Using VASP and r2SCAN+rVV10, we obtained the density of states near the Fermi level and work function of 11 sheets that contain tellurium, listed in the table that follows.

| crystal | form | DOS within 0.2 eV of the Fermi level (states/eV per atom) | work function (eV) |
|---|---|---|---|
| Si2Te | 3 layers | 0.07 | 4.139 |
| ReTeSe | single layer | 0.67 | 4.451 |
| Ti2Te2C | single layer | 0.82 | 4.634 |
| HfTaTe2S2 | single layer | 0.46 | 4.678 |
| PtTe | single layer | 0.54 | 4.772 |
| ZrMoTe2Se2 | 2 layers | 0.52 | 5.016 |
| TaTe2 | single layer | 0.89 | 5.046 |
| MnGeTe3 | single layer | 0.50 | 5.115 |
| Ge2Te3 | single layer | 0.47 | 5.127 |
| NbTe2 | single layer | 0.98 | 5.176 |
| ZrHfSn2Te8 | single layer | 0.29 | 5.207 |

The work function and the density of states near the Fermi level vary largely independently of each other across the table. Although their work function is nearly identical, 5.016 eV for ZrMoTe2Se2 and 5.046 eV for TaTe2, the two differ clearly in density of states near the Fermi level, with 0.52 states/eV per atom and 0.89 states/eV per atom. At the top end of the density of states near the Fermi level values sits NbTe2 with 0.98 states/eV per atom. At the bottom end is Si2Te with 0.07 states/eV per atom.